**Density, shear modulus and transverse speed of sound for a set of crystals of three elements**

Consider 9 crystals of three elements. For each of them, density, shear modulus and transverse speed of sound were calculated with PET-MAD-S 1.6, using UPET, and the results are collected in the table.

| crystal | structure | density (g/cm³) | shear modulus (GPa) | transverse speed of sound (km/s) |
|---|---|---|---|---|
| Hf3Ti2N5 | C2/m | 10.71 | 139.36 | 3.607 |
| TiGeO4 | Cmmm | 5.17 | 133.30 | 5.080 |
| TaNb5P6 | Imm2 | 7.22 | 99.20 | 3.708 |
| TaNbP2 | P-6 | 7.68 | 50.68 | 2.556 |
| Zn5Se4S | I-4m2 | 5.08 | 30.82 | 2.464 |
| AlGa4Sb5 | R3m | 5.23 | 27.83 | 2.307 |
| In3B5As8 | Pm | 5.25 | 25.53 | 2.205 |
| Cu3SbTe4 | C2/m | 7.12 | 19.20 | 1.643 |
| K8Sb5P | Cm | 2.95 | 10.04 | 1.843 |

- Next, set transverse speed of sound against shear modulus. On the whole, the crystals with a higher transverse speed of sound are those with a higher shear modulus.
- TiGeO4 runs against this trend. Its transverse speed of sound is higher than that of Hf3Ti2N5 (5.080 km/s against 3.607 km/s), yet its shear modulus is lower (133.30 GPa against 139.36 GPa).
- The 3 crystals that contain antimony have a mean shear modulus of 19.02 GPa. The others average 79.81 GPa.